Here we give the mean nearest-neighbour distance and maximum atomic spin moment of 8 crystals that contain silicon. The values come from PBEsol calculations in VASP.

\begin{tabular}{lrr}
\hline
crystal & mean nearest-neighbour distance (Å) & max. spin moment of an atom (μB) \\
\hline
EuSiSb2 (P3m1) & 2.70 & 6.73 \\
BaMn2Si2 (I4/mmm) & 2.57 & 2.54 \\
LuMn2Si2 (I4/mmm) & 2.45 & 1.75 \\
Fe2Co6NiSi3 (I4/mmm) & 2.38 & 2.70 \\
CoPdSi (P-62m) & 2.33 & 0.42 \\
VMnSi2 (P2\_1) & 2.31 & 0.69 \\
Co7IrSi4 (Pmm2) & 2.30 & 0.22 \\
Mn3FeSi4 (R3) & 2.26 & 0.80 \\
\hline
\end{tabular}

The mean nearest-neighbour distance is largest for EuSiSb2 (2.70 Å) and smallest for Mn3FeSi4 (2.26 Å). In most cases, a crystal with a larger mean nearest-neighbour distance also has a larger maximum atomic spin moment. This is a tendency, not a law. Among the departures from this tendency is CoPdSi. Its mean nearest-neighbour distance of 2.33 Å exceeds the 2.26 Å of Mn3FeSi4, whereas its maximum atomic spin moment (0.42 μB) is smaller than the 0.80 μB found for Mn3FeSi4.